Films with (010) faces that contain arsenic compared by band gap, ionisation energy and mean nearest-neighbour distance

We calculated the band gap, ionisation energy and mean nearest-neighbour distance of 10 films with (010) faces that contain arsenic with PBE. The calculations used Quantum ESPRESSO 7.5. The table gives the results.

```
crystal           crystal structure                     film  band gap (eV)  ionisation energy (eV)  mean nearest-neighbour distance (Å)
GaInAsP(010)                 Pmc2_1                   21.5 Å            0.6                     4.8                               2.4718
Al2Ga2InAs5(010)                 Cm                    4.1 Å            1.7                     5.4                               2.4470
Al3As2P(010)                   Imm2                   18.0 Å            1.0                     5.4                               2.4127
Ba3Cd2As4(010)                 C2/m                    4.7 Å            0.4                     2.8                               2.8009
Ga5AsP4(010)                     Cm                    5.9 Å            0.5                     5.3                               2.3755
Al2InAsP2(010)                    –  12 Å, As at the surface            1.0                     5.3                               2.4053
CuAsS(010)                     Pnma                    5.7 Å            0.9                     4.9                               2.2174
AlIn2As2P(010)                   Cm                    8.4 Å            1.3                     5.2                               2.4710
Ga2In3As5(010)                   Cm                    8.5 Å            0.9                     4.9                               2.5515
In4SbAsP2(010)                   Cm                   10.9 Å            0.7                     4.9                               2.6138
```

Compare Al2Ga2InAs5(010) and Ga5AsP4(010). Their ionisation energies, 5.4 eV and 5.3 eV, are almost equal. Their band gaps, 1.7 eV and 0.5 eV, are clearly different. In most cases, a higher ionisation energy goes with a larger band gap. Ga5AsP4(010) and CuAsS(010) go against this trend. The ionisation energy of Ga5AsP4(010) is higher (5.3 eV against 4.9 eV). Yet its band gap is smaller: 0.5 eV against 0.9 eV.